I have now computed band gaps for 6 crystals of space group R3m with PBE, running VASP, and the results are collected in the following table. For the structures I used geometries previously relaxed with PBEsol. The mean atomic mass column is taken from the formulas and not from any of the runs.

```
crystal,band gap (eV),mean atomic mass (u)
HgGeSb2,0.00,129.2
AlRu8W3,0.00,115.6
Ge5Te4Se,0.26,95.3
In4SbP3,0.00,84.2
Hf3CO8,3.54,56.3
Si7Ge,0.52,33.7
```

Broadly, a crystal with a higher mean atomic mass has a smaller band gap in these results. I note an exception in Ge5Te4Se compared with In4SbP3: its mean atomic mass is higher (95.3 u versus 84.2 u), while its band gap is larger (0.26 eV versus 0.00 eV).